## Net spin moment per atom and effective hole mass for a set of crystals of space group Cm

The net spin moment per atom and effective hole mass in the following table were computed in GPAW with PBEsol, for 6 crystals of space group Cm. Unlike the other columns, the mean atomic mass was not calculated but taken from the formula.

\begin{tabular}{lrrr}
\hline
crystal & net moment per atom (μB) & mean atomic mass (u) & hole mass (mₑ) \\
\hline
MnZnCd2Te4 & 0.6 & 106.9 & 0.16 \\
MnHgTe2 & 0.0 & 127.7 & 0.42 \\
Mn2BiSbSe4I2 & 1.0 & 101.0 & 0.99 \\
Mn2MoGeO7 & 0.9 & 35.5 & 1.60 \\
Mn2TeSe & 0.0 & 79.1 & 1.71 \\
MnH4BrClO2 & 0.6 & 22.9 & 1.75 \\
\hline
\end{tabular}

As a rule, a larger effective hole mass goes with a lower mean atomic mass in this table, with some exceptions. This does not hold for MnHgTe2 and MnZnCd2Te4. Although MnHgTe2 has a larger effective hole mass, 0.42 mₑ against 0.16 mₑ, its mean atomic mass of 127.7 u is higher than the 106.9 u of MnZnCd2Te4.